## Computed surface energy and mean nearest-neighbour distance for films that contain indium

Below are 9 films that contain indium. For each one the table gives the surface energy and mean nearest-neighbour distance, as calculated with PET-OMat-S in UPET 0.3.1.

\begin{tabular}{lrrrr}
\hline
crystal & crystal structure & film & surface energy (J/m²) & mean nearest-neighbour distance (Å) \\
\hline
InCuTe2(110) & I-42d & 6.6 Å & 0.27 & 2.61 \\
InAg2Sn(010) & P2\_1/m & 9.8 Å & 0.37 & 2.95 \\
AlInBAs3(100) & Imm2 & 9.6 Å & 0.47 & 2.33 \\
In2Au(110) & antifluorite & 4.6 Å & 0.50 & 2.89 \\
Al2GaIn2P5(11-20) & R3m & 4.0 Å & 0.55 & 2.36 \\
Li3GaIn(11-20) & R3m & 9.2 Å & 0.64 & 2.73 \\
GaInO3(0001) & R-3 & 19.1 Å & 1.01 & 2.01 \\
MgGaInO4(11-20) & R3m & 8.4 Å & 1.11 & 1.98 \\
GaInN2(010) & Cm & 8.4 Å & 1.33 & 1.98 \\
\hline
\end{tabular}

A higher surface energy mostly comes with a smaller mean nearest-neighbour distance in this table, though not in every case. Exceptions exist. Take Li3GaIn(11-20): its surface energy, 0.64 J/m², is higher than that of AlInBAs3(100), 0.47 J/m². Yet its mean nearest-neighbour distance, 2.73 Å, is larger than that of AlInBAs3(100), 2.33 Å. In2Au(110) also breaks the pattern relative to InCuTe2(110). With 0.50 J/m², its surface energy is higher than the 0.27 J/m² of InCuTe2(110), while its mean nearest-neighbour distance is larger, at 2.89 Å compared with 2.61 Å.